**Calculated mean nearest-neighbour distance, formation energy and density of crystals of space group P-6 that contain nitrogen**

This table gives calculated values of mean nearest-neighbour distance, formation energy and density for 15 crystals of space group P-6 that contain nitrogen. The calculations were done with PBEsol in Quantum ESPRESSO. The mean atomic mass in the table is not a result of the calculations. It follows directly from the chemical formula.

| crystal | mean nearest-neighbour distance (Å) | formation energy (eV/atom) | density (g/cm³) | mean atomic mass (u) |
|---|---|---|---|---|
| Ta4NbVN6 | 2.0575 | −1.3364 | 12.11 | 79.31 |
| Ba3Sr3Zn2N6 | 2.2319 | −0.4485 | 5.25 | 63.55 |
| TaAlN2 | 2.0502 | −0.8698 | 9.35 | 58.99 |
| TaNbN2 | 2.0740 | −1.3654 | 11.16 | 75.47 |
| TaMoN2 | 2.0531 | −0.9426 | 11.57 | 76.23 |
| BaSrH3NO6 | 1.3603 | −1.6559 | 3.90 | 28.16 |
| Ta2NbV3N6 | 1.9712 | −1.2879 | 9.29 | 57.64 |
| V3Ga3N8 | 1.7897 | −0.5620 | 4.38 | 33.86 |
| Si3Ge3N8 | 1.7663 | −0.7272 | 4.32 | 29.59 |
| TiTa2Nb2MoN6 | 2.0563 | −1.2965 | 9.86 | 64.63 |
| Ta2RuN3 | 2.0454 | −0.5497 | 12.63 | 84.17 |
| ZrCrN2 | 1.9945 | −1.0641 | 6.74 | 42.81 |
| Ta2NbN3 | 2.0710 | −1.3866 | 12.25 | 82.80 |
| Ta2MoN3 | 2.0598 | −0.9979 | 12.56 | 83.31 |
| NbMoN2 | 2.0409 | −0.9350 | 8.27 | 54.22 |

The highest formation energy in this table is that of Ba3Sr3Zn2N6, −0.4485 eV/atom, while the lowest is that of BaSrH3NO6, −1.6559 eV/atom. Sorting the table by density does not put the formation energy into any recognisable order. Averaged over the 6 crystals that contain niobium, the formation energy is −1.2680 eV/atom, compared with −0.8686 eV/atom for the remaining crystals.